**Outward shift of the neighbours, maximum shift of a host atom, density of states near the Fermi level and defect formation energy of nickel vacancies in crystals that contain silicon**

For 8 nickel vacancies in crystals that contain silicon we calculated the outward shift of the neighbours, maximum shift of a host atom, density of states near the Fermi level and defect formation energy with PBEsol, using VASP 6.6.1, and collected the results in the table below.

| crystal | crystal structure | defect | mean outward shift of neighbours (Å) | max. shift of a host atom (Å) | DOS within 0.4 eV of the Fermi level (states/eV per atom) | defect formation energy (eV) |
|---|---|---|---|---|---|---|
| TiNiSi2 | P4/mmm | Ni vacancy, cell of 31 atoms | 0.00 | 0.278 | 0.474 | 1.135 |
| NiPdSi4 | R-3m | Ni vacancy, cell of 23 atoms | -0.06 | 0.341 | 0.324 | 2.342 |
| CoNiPtSi6 | P3m1 | Ni vacancy, cell of 35 atoms | -0.10 | 0.231 | 0.251 | 2.828 |
| Ni3Si | P4/mmm | Ni vacancy (site 1 of 2), +2% biaxial strain in the (001) plane, cell of 31 atoms | -0.03 | 0.065 | 0.555 | 1.118 |
| LuNi2Si2 | I4/mmm | Ni vacancy, −1% biaxial strain in the (001) plane, cell of 24 atoms | -0.20 | 0.200 | 0.583 | 1.602 |
| TiNiSi4 | R-3m | Ni vacancy, cell of 23 atoms | -0.06 | 0.214 | 0.392 | 2.160 |
| NaLaNi4Si2 | P-6m2 | Ni vacancy (site 2 of 2), cell of 31 atoms | 0.00 | 0.125 | 0.638 | 0.725 |
| MnNi2Si | Heusler | Ni vacancy, cell of 31 atoms | -0.11 | 0.223 | 0.659 | 0.724 |

The highest defect formation energy here is that of the Ni vacancy in CoNiPtSi6, 2.828 eV, and the lowest is that of the Ni vacancy in MnNi2Si, 0.724 eV. The density of states near the Fermi level and the defect formation energy mostly move in opposite directions: a higher density of states near the Fermi level usually comes with a lower defect formation energy. Compare the Ni vacancy in LuNi2Si2 with the Ni vacancy in TiNiSi2. Although the Ni vacancy in LuNi2Si2 has the higher density of states near the Fermi level (0.583 states/eV per atom, against 0.474 states/eV per atom), its defect formation energy of 1.602 eV is higher than the 1.135 eV of the Ni vacancy in TiNiSi2.

Each defect is neutral. Its energy is for atoms taken from or returned to the pure elements.